For 8 crystals that contain oxygen, the volume per atom, density, bulk modulus and shear modulus were calculated with LAK, using VASP. The values are given in the table below.

| crystal | volume per atom (Å³) | density (g/cm³) | bulk modulus (GPa) | shear modulus (GPa) |
|---|---|---|---|---|
| BaSnO3 (cubic perovskite) | 14.46 | 6.98 | 156.86 | 102 |
| WO3 (ReO3 type) | 13.89 | 6.93 | 257.63 | 133 |
| WO3 (P4/nmm) | 14.23 | 6.76 | 155.80 | 91 |
| ZrO2 (fluorite) | 11.29 | 6.04 | 245.90 | 110 |
| ZrSnO3 (cubic perovskite) | 14.71 | 5.82 | 160.29 | 77 |
| ZrGeO3 (cubic perovskite) | 14.30 | 4.92 | 164.77 | 72 |
| KNbO3 (R3m) | 13.38 | 4.47 | 113.42 | 40 |
| TiSiO4 (F-43m) | 20.70 | 1.87 | 123.57 | 34 |

Crystals with a higher shear modulus mostly have a higher density as well. WO3 (ReO3 type) and BaSnO3 run against this tendency. Although WO3 (ReO3 type) has the higher shear modulus (133 GPa, compared with 102 GPa for BaSnO3), its density of 6.93 g/cm³ is lower than the 6.98 g/cm³ of BaSnO3.